Computed longitudinal speed of sound and minimum optical phonon frequency for crystals of space group Pm

For each of 7 crystals of space group Pm, the table gives the longitudinal speed of sound and minimum optical phonon frequency, computed with PET-OMat-S using the UPET 0.3.1 code.

```json
[
  {"crystal": "Ti2V2Si3Ge", "longitudinal speed of sound (km/s)": 7.052, "min. optical phonon at Γ (cm⁻¹)": 140},
  {"crystal": "Cd3HgSe2S2", "longitudinal speed of sound (km/s)": 3.494, "min. optical phonon at Γ (cm⁻¹)": 27},
  {"crystal": "Al4TeSeS2", "longitudinal speed of sound (km/s)": 4.269, "min. optical phonon at Γ (cm⁻¹)": 53},
  {"crystal": "ZrCu2PbTe4", "longitudinal speed of sound (km/s)": 3.307, "min. optical phonon at Γ (cm⁻¹)": 38},
  {"crystal": "HfTiSiGe", "longitudinal speed of sound (km/s)": 5.416, "min. optical phonon at Γ (cm⁻¹)": 105},
  {"crystal": "Zn3Pd3GeSn", "longitudinal speed of sound (km/s)": 3.715, "min. optical phonon at Γ (cm⁻¹)": 46},
  {"crystal": "V3Ni4Si", "longitudinal speed of sound (km/s)": 5.946, "min. optical phonon at Γ (cm⁻¹)": 103}
]
```

Ti2V2Si3Ge has the highest minimum optical phonon frequency in the table, 140 cm⁻¹, and Cd3HgSe2S2 the lowest minimum optical phonon frequency, 27 cm⁻¹. The longitudinal speed of sound and the minimum optical phonon frequency move together for most of these crystals, a higher longitudinal speed of sound generally coming with a higher minimum optical phonon frequency. The trend is not without exceptions. The longitudinal speed of sound of Cd3HgSe2S2 is higher than that of ZrCu2PbTe4, 3.494 km/s compared with 3.307 km/s, but the minimum optical phonon frequency of Cd3HgSe2S2 is lower: 27 cm⁻¹ against 38 cm⁻¹. Averaged over the 3 crystals that contain silicon, the minimum optical phonon frequency is 116 cm⁻¹. For the others, it is 41 cm⁻¹.